The following 7 crystals of space group Pmmm are listed with their Poisson's ratio, Debye temperature, maximum zone-centre phonon frequency without LO shift and volume per atom, as calculated in UPET with PET-OMat-S.

```
crystal	Poisson's ratio	elastic Debye temperature (K)	max. phonon at Γ, no LO shift (cm⁻¹)	volume per atom (Å³)
Mn2AlAu	0.2655	328.17	285.00	14.84
NbVIr2O8	0.3341	482.78	733.82	11.21
Pb4TeSe2S	0.2908	177.02	164.39	30.62
Co2CuPt	0.3070	366.38	245.44	12.47
CsGeI2Cl	0.2873	141.05	130.65	39.26
Hf2TiRuN4	0.3081	482.09	622.90	10.81
HfTi2V2Si3	0.3347	395.32	382.71	14.89
```

The Poisson's ratio of HfTi2V2Si3, 0.3347, is the highest in the table. That of Mn2AlAu, 0.2655, is the lowest. The table shows a tendency toward a higher Debye temperature in crystals with a higher Poisson's ratio. The tendency does not hold for Pb4TeSe2S and Mn2AlAu. Although the Poisson's ratio of Pb4TeSe2S (0.2908) is higher than that of Mn2AlAu (0.2655), its Debye temperature (177.02 K) is lower than that of Mn2AlAu (328.17 K).

Not all of these crystals are known to be makeable. Calculations of this kind cannot show this, and some exist only on paper.